Band gaps of crystals that contain oxygen

For this table we took 7 crystals that contain oxygen and ran LDA calculations in CP2K to get their band gaps. The geometries came from an earlier relaxation with PBE. The mean atomic mass column came from the formulas, not from the calculations.

```
crystal            band gap (eV)  mean atomic mass (u)
AlAgO2 (P6_3/mmc)            1.4                 41.71
Ca2VSbO6 (I4/m)              0.0                 34.89
SnSiO4 (I4_1/amd)            1.6                 35.13
NiBiO3 (P4mm)                0.0                 63.13
CsYTi2O6 (P4/mmm)            1.3                 41.35
MgZnO2 (Pmc2_1)              1.8                 30.42
Y2O3 (Ia-3)                  4.0                 45.16
```

We looked for a link between mean atomic mass and band gap and, for these crystals, did not find a clear one.

Band gaps from LDA tend to be smaller than the measured ones.